## Computed Young's modulus, density and volume per atom of crystals that contain selenium

Below are 13 crystals that contain selenium with their Young's modulus, density and volume per atom. All values are calculated: PET-OMat-S+D3(BJ), run in UPET.

| crystal | Young's modulus (GPa) | density (g/cm³) | volume per atom (Å³) |
|---|---|---|---|
| Be3HgSeS3 (P3m1) | 108.08 | 4.9 | 17.1 |
| YCuSe2 (P2_1/c) | 90.19 | 6.4 | 20.2 |
| Hf2Se3S (Cm) | 65.59 | 7.3 | 23.7 |
| Ga8TeSe6S (Cm) | 45.55 | 5.0 | 24.8 |
| Sn5Se7S3 (Cm) | 47.50 | 5.5 | 24.9 |
| Al2GaIn3Se3S3 (Cm) | 45.44 | 4.4 | 25.1 |
| ScInSe3 (P3m1) | 43.81 | 5.0 | 26.1 |
| Zn2CdHgTe2Se2 (Pmm2) | 46.06 | 6.2 | 28.5 |
| ScSb3Te4Se2 (Pm) | 50.73 | 6.1 | 29.1 |
| Mg4Zn4Te7Se (Pm) | 37.77 | 4.6 | 29.8 |
| Ga4Te5Se (P1) | 44.69 | 5.5 | 29.9 |
| Cd5HgTe3Se3 (Cm) | 31.73 | 6.0 | 31.8 |
| La2Se3 (R-3m) | 34.66 | 5.4 | 31.8 |

Crystals with a larger volume per atom mostly have a lower Young's modulus. Compare ScSb3Te4Se2 and Ga8TeSe6S. The volume per atom of ScSb3Te4Se2 is larger (29.1 Å³ against 24.8 Å³), but its Young's modulus, 50.73 GPa, is higher than that of Ga8TeSe6S, 45.55 GPa. Calculations of this kind do not show whether all of these crystals can be made. Some exist only on paper.